**Calculated formation energy, density and volume per atom of crystals that contain iron**

For 9 crystals that contain iron, the formation energy, density and volume per atom were calculated with PET-OMat-S, using UPET, and are collected in the table that follows. The column of mean atomic masses is derived from the formulas and not from the calculations.

| crystal | formation energy (eV/atom) | mean atomic mass (u) | density (g/cm³) | volume per atom (Å³) |
|---|---|---|---|---|
| FeSn (CsCl type) | 0.2873 | 87.3 | 9.390 | 15.434 |
| Fe4TeS7 (R3) | -0.3963 | 47.9 | 5.664 | 14.057 |
| FeCo3Ni3Pd5 (P31m) | 0.0494 | 78.4 | 10.003 | 13.015 |
| Mn3Fe3Ge2 (Pmmn) | -0.1136 | 59.7 | 8.535 | 11.616 |
| GaFe2Co (F-43m) | -0.1420 | 60.1 | 8.619 | 11.576 |
| Fe7CoNi5Pd (P4mm) | -0.0347 | 60.7 | 8.832 | 11.412 |
| Fe3Ni5 (Pmm2) | -0.0337 | 57.6 | 8.614 | 11.108 |
| Fe2CoPtB2 (Pma2) | -0.1791 | 64.6 | 10.866 | 9.865 |
| FeCoB2 (Pmc2_1) | -0.3586 | 34.1 | 7.222 | 7.840 |

The density is highest for Fe2CoPtB2, which reaches 10.866 g/cm³, and lowest for Fe4TeS7, which has 5.664 g/cm³. A higher density is generally accompanied by a higher mean atomic mass in this table.

Consider, as a counterexample, Fe2CoPtB2 and FeSn. The density is 10.866 g/cm³ for Fe2CoPtB2 and 9.390 g/cm³ for FeSn, whereas the mean atomic mass is 64.6 u and 87.3 u, so the mean atomic mass of Fe2CoPtB2 is lower despite its higher density. The lower density of FeSn compared with Fe2CoPtB2, despite its heavier atoms, is explained entirely by the space the atoms occupy. For FeSn the volume per atom is 15.434 Å³, and for Fe2CoPtB2 it is 9.865 Å³.